Formation energy, minimum direct gap and volume per atom for crystals that contain germanium

This table holds calculated formation energy, minimum direct gap and volume per atom for 15 crystals that contain germanium. The method is rev-vdW-DF2, and the program is VASP.

```
crystal             formation energy (eV/atom)  minimum direct gap (eV)  volume per atom (Å³)
BaGeCl4 (P4/nmm)                         -1.83                     2.91                 26.73
GeO (Cmc2_1)                             -1.16                     2.26                 15.07
GeSnO2 (Cmc2_1)                          -1.26                     2.15                 16.51
CdGeO2 (P4/nmm)                          -0.95                     1.72                 14.84
Mg2ZnGe3O6 (Pm)                          -1.70                     1.72                 13.40
GeS2 (CdI2 type)                         -0.33                     1.13                 19.75
Ge4Se3S (P2_1)                           -0.28                     0.97                 22.80
ScGeBi3Se7 (P3m1)                        -0.62                     0.58                 26.93
Ge3PbTe4 (Pm)                            -0.14                     0.56                 29.50
Sc2GeSb2Te7 (P3m1)                       -0.57                     0.52                 30.26
Ge2Sn2TeS3 (Pm)                          -0.36                     0.50                 25.11
GePbSeS (Pmn2_1)                         -0.44                     0.45                 24.96
GeBiSbSe4 (Cm)                           -0.29                     0.35                 26.66
Ge2Bi2Se5 (P-3m1)                        -0.32                     0.30                 26.11
GeBiSbS4 (Cm)                            -0.37                     0.30                 23.94
```

By and large, the crystals with the higher formation energy are those with the smaller minimum direct gap. Compare Ge3PbTe4 with GeBiSbS4. With -0.14 eV/atom, Ge3PbTe4 has the higher formation energy (against -0.37 eV/atom), yet its minimum direct gap of 0.56 eV is larger than the 0.30 eV of GeBiSbS4. The formation energy is highest for Ge3PbTe4, at -0.14 eV/atom, and lowest for BaGeCl4, at -1.83 eV/atom.